Here are 10 cadmium vacancies in crystals that contain sulfur, each with its outward shift of the neighbours, maximum shift of a host atom and defect formation energy. The numbers come from calculations with SevenNet-0, run in SevenNet.

| crystal | crystal structure | defect | mean outward shift of neighbours (Å) | max. shift of a host atom (Å) | defect formation energy (eV) |
|---|---|---|---|---|---|
| MgZn2Cd3S6 | Cm | Cd vacancy (site 3 of 3), cell of 23 atoms | -0.092 | 0.24 | 3.348 |
| CdHgS2 | R3m | Cd vacancy, cell of 27 atoms | -0.190 | 0.24 | 3.108 |
| Zn2Cd2HgS5 | R3m | Cd vacancy (site 2 of 2), cell of 29 atoms | -0.218 | 0.25 | 2.965 |
| Cd2HgSeS2 | P3m1 | Cd vacancy (next to 1 S and 3 Se), cell of 23 atoms | -0.281 | 0.29 | 2.815 |
| ZnCd5Se3S3 | P3m1 | Cd vacancy (site 2 of 5), cell of 35 atoms | -0.249 | 0.31 | 2.751 |
| Zn6Cd2SeS7 | P3m1 | Cd vacancy (next to 3 S and 1 Se), cell of 47 atoms | -0.269 | 0.31 | 2.600 |
| CdS | I-4m2 | Cd vacancy, −0.5% biaxial strain in the (001) plane, cell of 31 atoms | -0.181 | 0.18 | 2.307 |
| Zn3Cd2Se4S | R3m | Cd vacancy (next to 4 Se), cell of 29 atoms | -0.271 | 0.34 | 2.259 |
| ZnCdSeS | P3m1 | Cd vacancy (site 1 of 3), cell of 35 atoms | -0.282 | 0.37 | 2.240 |
| Cd3TeSeS | P3m1 | Cd vacancy (next to 1 S and 3 Te), cell of 23 atoms | -0.311 | 0.35 | 1.873 |

As a rule, the outward shift of the neighbours is smaller where the maximum shift of a host atom is larger. The Cd vacancy in ZnCd5Se3S3 and the Cd vacancy in Cd2HgSeS2 go against this tendency. The Cd vacancy in ZnCd5Se3S3 has the larger maximum shift of a host atom, 0.31 Å against 0.29 Å. Yet its outward shift of the neighbours is larger, -0.249 Å against -0.281 Å. At the top of the maximum shift of a host atom scale sits the Cd vacancy in ZnCdSeS, with 0.37 Å. At the bottom sits the Cd vacancy in CdS, with 0.18 Å. Among the crystals, 6 contain selenium. Their mean maximum shift of a host atom is 0.33 Å, compared with 0.23 Å for the others.

All defects here are neutral. Their energies assume that atoms are exchanged with the pure elements.